Maximum shift of a host atom and outward shift of the neighbours in point defects in crystals that contain tungsten

The maximum shift of a host atom and outward shift of the neighbours of 13 point defects in crystals that contain tungsten were calculated with PET-OMAD-S+D3(BJ) in UPET and are tabulated below.

| crystal | crystal structure | defect | max. shift of a host atom (Å) | mean outward shift of neighbours (Å) |
|---|---|---|---|---|
| W4Se7S | P3m1 | S-on-Se antisite (site 6 of 7), cell of 36 atoms | 0.036 | -0.04 |
| WS2 | – | W vacancy, sheet, cell of 35 atoms | 0.078 | 0.02 |
| W3MoSe2S6 | Cm | S vacancy (site 5 of 6), cell of 35 atoms | 0.080 | 0.00 |
| WMoS4 | P-3m1 | S-on-W antisite, cell of 48 atoms | 0.058 | 0.02 |
| WMoSe2S2 | P3m1 | W-on-Mo antisite, cell of 24 atoms | 0.006 | 0.00 |
| W3MoS8 | Imm2 | S-on-W antisite (site 2 of 2), cell of 24 atoms | 0.052 | 0.02 |
| WMoSe4 | P-6m2 | Se vacancy (next to 3 W), cell of 23 atoms | 0.061 | -0.05 |
| W2Mo2TeSe7 | P3m1 | Se vacancy (site 5 of 7), cell of 35 atoms | 0.051 | -0.03 |
| W3MoTe2Se6 | Pm | Te-on-Se antisite (site 4 of 6), cell of 24 atoms | 0.030 | 0.03 |
| WMo3S8 | P-6m2 | W vacancy, cell of 47 atoms | 0.066 | -0.04 |
| W4TeSe7 | Cm | W vacancy (site 1 of 4), cell of 23 atoms | 0.105 | -0.05 |
| W2SeS3 | Pmn2_1 | S vacancy (site 2 of 3), cell of 23 atoms | 0.051 | -0.02 |
| W2MoSi6 | C222 | Mo-on-Si antisite (next to 3 Mo, 5 Si and 2 W), cell of 36 atoms | 0.082 | 0.02 |

The W vacancy in W4TeSe7 has the largest maximum shift of a host atom in the table, at 0.105 Å, and the W-on-Mo antisite in WMoSe2S2 the smallest, at 0.006 Å. Maximum shift of a host atom and outward shift of the neighbours are not clearly related in these crystals.